Comparing films that contain aluminium by ionisation energy and minimum direct gap

Here are 13 films that contain aluminium with their ionisation energy and minimum direct gap. Every value comes from a PBE calculation run in SIESTA. These calculations start from structures that had already been relaxed with another method, PBEsol.

| crystal | crystal structure | film | ionisation energy (eV) | minimum direct gap (eV) |
|---|---|---|---|---|
| Al2In3P5(11-20) | R3m | 4.0 Å | 5.55 | 2.186 |
| Al4GeO8(001) | C2/m | 7.6 Å | 6.63 | 1.786 |
| AlGa4SbAs4(010) | Cm | 8.2 Å | 4.82 | 0.986 |
| Na3AlP2(001) | Ibam | 4.5 Å | 2.53 | 1.248 |
| Al3Ga2As4P(100) | I-4m2 | 8.0 Å | 5.11 | 1.598 |
| AlGa2Sb2P(11-20) | P3m1 | 4.2 Å | 5.04 | 1.627 |
| AlGa4N5(100) | I-4 | 3.5 Å | 5.13 | 1.224 |
| Al2SbP(11-20) | R3m | 4.1 Å | 5.38 | 1.953 |
| AlAs(10-10) | wurtzite | 10.4 Å | 5.23 | 1.733 |
| InAlN2(11-20) | P3m1 | 5.0 Å | 4.99 | 0.783 |
| Al5As2P3(110) | – | 10 Å, As at the surface | 5.33 | 1.308 |
| AlIn4Sb2P3(010) | R3m | 6.4 Å | 4.91 | 0.500 |
| Al2Ga2InSb5(11-20) | R3m | 8.8 Å | 4.53 | 1.187 |

Al4GeO8(001) has the highest ionisation energy in the table, at 6.63 eV, and Na3AlP2(001) the lowest, at 2.53 eV. The minimum direct gap generally follows the ionisation energy. Crystals with a higher ionisation energy mostly show a larger minimum direct gap, even if not all of them do.

InAlN2(11-20) and Na3AlP2(001) go against this trend. InAlN2(11-20) has the higher ionisation energy (4.99 eV against 2.53 eV), yet its minimum direct gap is smaller, at 0.783 eV against 1.248 eV. Likewise, AlGa4N5(100) has a higher ionisation energy than AlGa2Sb2P(11-20) (5.13 eV and 5.04 eV respectively), yet its minimum direct gap is smaller: 1.224 eV, compared with 1.627 eV for AlGa2Sb2P(11-20). The ionisation energy barely differs between AlGa2Sb2P(11-20) (5.04 eV) and InAlN2(11-20) (4.99 eV), but the minimum direct gap clearly does, at 1.627 eV and 0.783 eV.